The table below lists the Poisson's ratio, transverse speed of sound and Young's modulus of 15 crystals of space group C222, as calculated with MACE-MPA-0 in MACE.

| crystal | Poisson's ratio | transverse speed of sound (km/s) | Young's modulus (GPa) |
|---|---|---|---|
| Cd6TeSeS4 | 0.3594 | 1.688 | 38.0 |
| Ti2NbO6 | 0.4225 | 2.132 | 31.3 |
| AlGa2In3As4P2 | 0.3086 | 2.420 | 72.3 |
| Hf2TiWO8 | 0.3700 | 2.458 | 121.2 |
| ZrHf2NbO8 | 0.3671 | 2.571 | 117.8 |
| Hf2TiRuO8 | 0.3533 | 2.745 | 135.3 |
| Al8CoNiIr2 | 0.2181 | 2.837 | 128.4 |
| Zr2TiSnO8 | 0.3835 | 2.844 | 105.5 |
| Zr3TiO8 | 0.3871 | 2.973 | 107.5 |
| HfGe2SnO8 | 0.3253 | 3.126 | 161.9 |
| Ti2TaSi4Ge2 | 0.2237 | 4.218 | 291.7 |
| Ta2WMoSi8 | 0.2426 | 4.269 | 391.3 |
| Al2B4P5N | 0.2848 | 4.612 | 154.2 |
| Nb2Al5Ga | 0.2166 | 4.625 | 272.7 |
| Al2B4PN5 | 0.2686 | 6.053 | 300.0 |

A higher Young's modulus is, for the most part, accompanied by a lower Poisson's ratio. One departure from the trend concerns Hf2TiWO8 and AlGa2In3As4P2. With a Young's modulus of 121.2 GPa, Hf2TiWO8 lies above AlGa2In3As4P2 at 72.3 GPa, but its Poisson's ratio, 0.3700, is higher than that of AlGa2In3As4P2, 0.3086. The Poisson's ratio ranges from 0.2166 for Nb2Al5Ga to 0.4225 for Ti2NbO6. The 7 crystals that contain oxygen have a mean Poisson's ratio of 0.3727, compared with 0.2653 for the others.

Calculations of this type do not indicate whether each of these crystals can be synthesised. Some are known only on paper.